**Calculated minimum optical phonon frequency, volume per atom, maximum zone-centre phonon frequency without LO shift and bulk modulus of crystals of four elements**

We consider here 12 crystals of four elements, whose minimum optical phonon frequency, volume per atom, maximum zone-centre phonon frequency without LO shift and bulk modulus were computed with GFN1-xTB in tblite and are listed in the table that follows.

| crystal | structure | min. optical phonon at Γ (cm⁻¹) | volume per atom (Å³) | max. phonon at Γ, no LO shift (cm⁻¹) | bulk modulus (GPa) |
|---|---|---|---|---|---|
| B7As2P3N2 | Imm2 | 104.60 | 10.546 | 880.16 | 187.51 |
| TiSi4GeN8 | F-43m | 201.28 | 9.330 | 746.07 | 197.97 |
| MgGa4CdO8 | F-43m | 66.74 | 11.580 | 542.26 | 92.17 |
| Al5AsP3N | Cm | 71.11 | 19.423 | 480.76 | 70.90 |
| NbW2MoS8 | Pmm2 | 20.35 | 16.990 | 428.23 | 56.46 |
| Al5InAs3P3 | Cm | 18.55 | 22.181 | 416.45 | 65.75 |
| Al3Ga3AsP5 | P1 | 85.26 | 21.990 | 394.48 | 63.47 |
| AlGa2As2P | Cm | 65.46 | 22.713 | 385.33 | 60.22 |
| AlGa6As5P2 | Cm | 54.00 | 23.227 | 385.16 | 57.65 |
| Ga5InAs3P3 | P3m1 | 29.88 | 23.467 | 355.95 | 65.21 |
| AlGa5As4P2 | Pmm2 | 47.95 | 23.085 | 346.67 | 51.74 |
| AlGa4As4P | Cm | 56.31 | 23.198 | 336.14 | 57.03 |

The volume per atom ranges from 9.330 Å³ for TiSi4GeN8 to 23.467 Å³ for Ga5InAs3P3. On the whole, crystals with a higher maximum zone-centre phonon frequency without LO shift have a smaller volume per atom, though the tendency is not without exceptions. The tendency does not hold for AlGa6As5P2 and AlGa5As4P2. Although the maximum zone-centre phonon frequency without LO shift of AlGa6As5P2 is higher (385.16 cm⁻¹ as against 346.67 cm⁻¹), its volume per atom of 23.227 Å³ is larger than the 23.085 Å³ of AlGa5As4P2. The 9 crystals that contain phosphorus have a mean volume per atom of 21.092 Å³, the remainder one of 12.633 Å³.